Change in volume per atom and maximum gap near the Fermi level of point defects in crystals that contain oxygen

Calculations with PBE+D3(BJ) in SIESTA 5.4.2 supply the change in volume per atom and maximum gap near the Fermi level of 12 point defects in crystals that contain oxygen, which the following table sets side by side.

```
crystal,crystal structure,defect,change in volume (%),max. gap near the Fermi level (eV)
CsHSO4,P2_1/c,"Rb-doped, cell of 28 atoms",-2.64,5.7
LaAuO2,P6_3/mmc,12.5% Cd,-1.64,2.6
Zn3CdO4,R3m,"Li-doped, cell of 32 atoms",-0.94,0.5
Cu2O,Pn-3m,"N-doped, cell of 24 atoms",-0.60,0.5
IClO,R-3,"N-doped, cell of 36 atoms",-0.05,0.7
Na2O,antifluorite,"Mg-doped, cell of 48 atoms",0.72,1.8
LiO,P6_3/mmc,"N-doped, cell of 32 atoms",0.85,0.6
Mg3ZnO4,Pm-3m,"Al-doped, cell of 32 atoms",0.86,2.1
Mg3Zn5O8,Imm2,"Cd-doped, cell of 32 atoms",2.06,1.4
Si3SnO8,Cmmm,"B-doped, cell of 24 atoms",3.77,3.1
MgZn5O6,P31m,"Cl-doped, cell of 36 atoms",4.04,1.4
ZnO,zinc blende,25% Cl,18.15,0.5
```

This set of crystals reveals no clear connection between the change in volume per atom and the maximum gap near the Fermi level. Between Rb-doped CsHSO4, at -2.64 %, and ZnO with 25% Cl, at 18.15 %, lie the changes in volume per atom of all the other crystals. Among the crystals, 5 contain zinc. Their mean change in volume per atom is 4.83 %, against 0.06 % for all the others.